The following table gives calculated values of the surface energy and mean nearest-neighbour distance for 11 films that contain tantalum. All calculations were carried out with PBEsol in VASP 6.6.1.

```
crystal	crystal structure	film	surface energy (J/m²)	mean nearest-neighbour distance (Å)
HfTa(11-20)	R-3m	7.6 Å	2.191	2.867
TaW2(001)	Fmmm	20.3 Å	3.496	2.719
TaW(100)	C2/m	6.4 Å	3.850	2.659
Ta2AsP(010)	Imm2	10.2 Å	2.835	2.513
HfTa2C3(010)	Immm	6.7 Å	1.813	2.176
HfTaC2(11-20)	R-3m	9.6 Å	3.822	2.166
ScTaO4(001)	P2_1	15.4 Å	1.768	1.997
LuTaO4(010)	P2/c	16.2 Å	0.727	1.959
YTaO4(010)	P2/c	5.4 Å	0.681	1.943
TaInO4(001)	P2/c	5.2 Å	1.311	1.911
Li4TaAlO6(010)	Amm2	15.5 Å	0.516	1.863
```

Among the crystals of the table, TaW(100) had the highest surface energy, at 3.850 J/m², and Li4TaAlO6(010) the lowest, at 0.516 J/m². As a tendency, the mean nearest-neighbour distance increased along with the surface energy across the table.

One exception was HfTaC2(11-20): its surface energy was higher than that of HfTa(11-20) (3.822 J/m² against 2.191 J/m²), yet its mean nearest-neighbour distance, 2.166 Å, was smaller than the 2.867 Å of HfTa(11-20). The 5 crystals that contain oxygen had a mean surface energy of 1.001 J/m², the others one of 3.001 J/m².